## Table of mean nearest-neighbour distances for crystals that contain aluminium

The table lists the mean nearest-neighbour distances of 10 crystals that contain aluminium, calculated with LDA in SIESTA. The column for mean atomic mass comes from the formula, not from the calculations.

```
crystal            mean nearest-neighbour distance (Å)  mean atomic mass (u)
AlGa3B2N6 (Cm)                                  1.6497                 28.48
Al2GaN3 (Immm)                                  2.0197                 27.62
Al3SbPN (Cm)                                    2.1046                 41.28
Al3NiPtRu (P4mm)                                2.5219                 72.63
Al2Pt (I4/mmm)                                  2.5694                 83.01
AlInSe3 (R32)                                   2.5820                 75.74
TiAl2 (Cmcm)                                    2.6984                 33.94
AlIr3Pb2I2 (Imm2)                               2.7430                158.98
Al2In (I4/mmm)                                  2.8581                 56.26
AlIn3 (I4/mmm)                                  3.1336                 92.86
```

Crystals with a larger mean nearest-neighbour distance mostly have a higher mean atomic mass as well. The tendency does not hold for TiAl2 and Al3NiPtRu. Although TiAl2 has a larger mean nearest-neighbour distance (2.6984 Å against 2.5219 Å), its mean atomic mass of 33.94 u is lower than the 72.63 u of Al3NiPtRu. The mean nearest-neighbour distance is largest for AlIn3, at 3.1336 Å, and smallest for AlGa3B2N6, at 1.6497 Å.